This table covers 9 crystals of 5 elements. Their formation energies were obtained from calculations with PBE in GPAW. The mean atomic mass is not a calculated result but follows directly from the chemical formula.

| crystal | mean atomic mass (u) | formation energy (eV/atom) |
|---|---|---|
| CoH4BrClO2 (Cm) | 23.4 | -0.8370 |
| BaSrTiSnO6 (P4_2/mmc) | 48.8 | -2.6300 |
| BaSrZrRuO6 (Cm) | 51.3 | -2.4010 |
| BaNaZrBiO6 (P4_2/mmc) | 55.7 | -2.1822 |
| ZnCd2TeSeS (Pmm2) | 88.1 | -0.5726 |
| BaSr3Ta2In2O12 (I4mm) | 59.2 | -2.5722 |
| Cs2ScInBrCl5 (I4mm) | 68.3 | -1.8767 |
| Y2Sc2AlIn3N8 (P2) | 47.0 | -0.8225 |
| SrCa3LiGaAs4 (Cm) | 58.4 | -0.9983 |

The table shows no clear relation between the mean atomic mass and the formation energy.